Calculated densities of states near the Fermi level of crystals that contain boron

The table below lists the densities of states near the Fermi level of 8 crystals that contain boron, as calculated with WC in FLEUR. The geometries were not optimized anew: they had been relaxed beforehand with PBE. Unlike the other columns, the mean atomic mass is not calculated but obtained from the formula of each crystal.

| crystal | structure | mean atomic mass (u) | DOS within 0.2 eV of the Fermi level (states/eV per atom) |
|---|---|---|---|
| FeW2B2 | Immm | 89.0 | 0.56 |
| Hf6Sn2B | P-62m | 146.6 | 0.48 |
| MnMoB2 | I4_1md | 43.1 | 0.47 |
| VMoB2 | I4_1md | 42.1 | 0.44 |
| WB | Cmcm | 97.3 | 0.41 |
| FeB4 | Pnnm | 19.8 | 0.34 |
| NbAlB4 | Pmmm | 27.2 | 0.22 |
| CrB4 | Pnnm | 19.0 | 0.09 |

A general tendency may be observed here: the higher the density of states near the Fermi level, the higher, as a rule, the mean atomic mass. The tendency does not hold in every case. Compare MnMoB2 and WB: the former has the higher density of states near the Fermi level (0.47 states/eV per atom against 0.41 states/eV per atom), but its mean atomic mass is lower (43.1 u against 97.3 u).